# Crystals that contain sulfur: band gap, effective electron mass and density

For 12 crystals that contain sulfur, the band gap, effective electron mass and density were computed at the PBE+D3(BJ) level in VASP and are listed here. The mean atomic mass in the table was taken from the formula, not calculated.

| crystal | structure | mean atomic mass (u) | band gap (eV) | electron mass (mₑ) | density (g/cm³) |
|---|---|---|---|---|---|
| Zn4Te2SeS | P3m1 | 78.5 | 0.40 | 0.114 | 5.30 |
| AlGaS3 | R3c | 38.6 | 1.66 | 0.188 | 3.66 |
| Sb2S3 | P-3m1 | 67.9 | 0.36 | 0.209 | 4.67 |
| NbPS4 | Cm | 42.0 | 0.51 | 0.238 | 3.93 |
| PtSn2Se5S | Cm | 95.5 | 0.60 | 0.368 | 6.67 |
| ZrPtS4 | P3m1 | 69.1 | 0.38 | 0.588 | 5.63 |
| Mo4Te3SeS4 | Cm | 81.2 | 0.30 | 0.648 | 6.70 |
| La2SeS2 | P-3m1 | 84.2 | 1.75 | 0.777 | 3.78 |
| SI2O6 | C2/c | 42.4 | 1.85 | 0.863 | 4.27 |
| W2TeS3 | P-3m1 | 98.6 | 0.30 | 0.896 | 8.62 |
| AgSO3 | P2_1/m | 37.6 | 1.37 | 0.908 | 4.90 |
| Cu2WS4 | I-42m | 62.7 | 1.40 | 1.207 | 5.11 |

At the top of the range for effective electron mass was Cu2WS4 with 1.207 mₑ. At the bottom was Zn4Te2SeS with 0.114 mₑ. Across the table, the effective electron mass gave no clear indication of the density. A similar effective electron mass did not mean a similar density: W2TeS3 had 0.896 mₑ and 8.62 g/cm³, AgSO3 had 0.908 mₑ and 4.90 g/cm³.